This entry covers 9 gallium vacancies in crystals that contain nitrogen. Their defect formation energy and outward shift of the neighbours were calculated with SevenNet-0, using SevenNet 0.13.0.

\begin{tabular}{lrrrr}
\hline
crystal & crystal structure & defect & defect formation energy (eV) & mean outward shift of neighbours (Å) \\
\hline
GaIn3N4 & P-43m & Ga vacancy, cell of 31 atoms & 7.311 & 0.348 \\
Al3Ga2InN6 & P3m1 & Ga vacancy (site 1 of 2), cell of 35 atoms & 7.220 & 0.225 \\
GaN & wurtzite & Ga vacancy, cell of 35 atoms & 7.156 & 0.152 \\
Al2Ga3InN6 & P3m1 & Ga vacancy (site 2 of 3), cell of 35 atoms & 7.092 & 0.272 \\
Ga3InN4 & P3m1 & Ga vacancy (site 2 of 3), cell of 31 atoms & 6.919 & 0.329 \\
GaInN2 & P3m1 & Ga vacancy (site 2 of 2), +2.4\% biaxial strain in the (0001) plane, cell of 31 atoms & 6.567 & 0.347 \\
Ga2InN3 & P6\_3mc & Ga vacancy (site 1 of 2), cell of 35 atoms & 6.557 & 0.374 \\
GaAl3N4 & Cm & Ga vacancy, −2.25\% biaxial strain in the (001) plane, cell of 31 atoms & 6.315 & 0.382 \\
ScGaN2 & P-4m2 & Ga vacancy, cell of 31 atoms & 6.046 & 0.386 \\
\hline
\end{tabular}

A larger outward shift of the neighbours usually goes with a lower defect formation energy here. This is a tendency, not a strict rule. Compare the Ga vacancy in GaIn3N4 with the Ga vacancy in Al2Ga3InN6. The outward shift of the neighbours of the Ga vacancy in GaIn3N4 is larger, at 0.348 Å versus 0.272 Å. Its defect formation energy, at 7.311 eV versus 7.092 eV, is higher all the same. Split the table into the 6 crystals that contain indium and the rest. The mean defect formation energy is 6.944 eV for the first group and 6.506 eV for the second.

The defects are neutral. Their energies are for atoms exchanged with the pure elements.